**Computed effective electron mass, mean nearest-neighbour distance and effective hole mass for crystals that contain lead**

The values in the table below are the effective electron mass, mean nearest-neighbour distance and effective hole mass of 14 crystals that contain lead, calculated with LDA using SIESTA. I included the mean atomic mass, though it comes from the formula alone and not from the calculations.

| crystal | structure | electron mass (mₑ) | mean nearest-neighbour distance (Å) | hole mass (mₑ) | mean atomic mass (u) |
|---|---|---|---|---|---|
| ZnHg2PbTe4 | R3m | 0.1 | 2.78 | 0.214 | 148.02 |
| CdPbTe2 | R3m | 0.4 | 2.85 | 0.414 | 143.70 |
| HgPbSeS | P3m1 | 0.1 | 2.64 | 0.664 | 129.71 |
| Cd2PbTe2Se | Imm2 | 0.3 | 2.76 | 0.602 | 127.70 |
| CdPbSe2 | P6_3mc | 0.2 | 2.68 | 1.063 | 119.39 |
| ScPbSe2I | I-4m2 | 0.2 | 2.74 | 2.252 | 107.40 |
| CdPbS2 | P-4m2 | 0.3 | 2.60 | 0.721 | 95.93 |
| SnPbO2 | P4/nmm | 0.3 | 2.26 | 2.587 | 89.48 |
| MgPbSeS | P3m1 | 0.4 | 2.57 | 0.570 | 85.63 |
| Zn3HgPbS5 | R3m | 0.6 | 2.40 | 0.615 | 76.42 |
| GePbC2 | P-6m2 | 0.1 | 2.03 | 0.790 | 75.96 |
| PbZrO3 | P4mm | 0.3 | 2.13 | 0.541 | 69.28 |
| HfSiGePbO8 | P-1 | 0.3 | 1.86 | 1.681 | 51.20 |
| Li2Nb2PbO7 | I4/mmm | 0.4 | 2.02 | 1.027 | 43.24 |

The mean atomic mass and the mean nearest-neighbour distance broadly go together here, so that a higher mean atomic mass usually comes with a larger mean nearest-neighbour distance. HgPbSeS and ScPbSe2I go against the trend. With a mean atomic mass of 129.71 u, HgPbSeS lies above ScPbSe2I at 107.40 u, while its mean nearest-neighbour distance is smaller, at 2.64 Å against 2.74 Å. The mean nearest-neighbour distance ranges from 1.86 Å for HfSiGePbO8 up to 2.85 Å for CdPbTe2.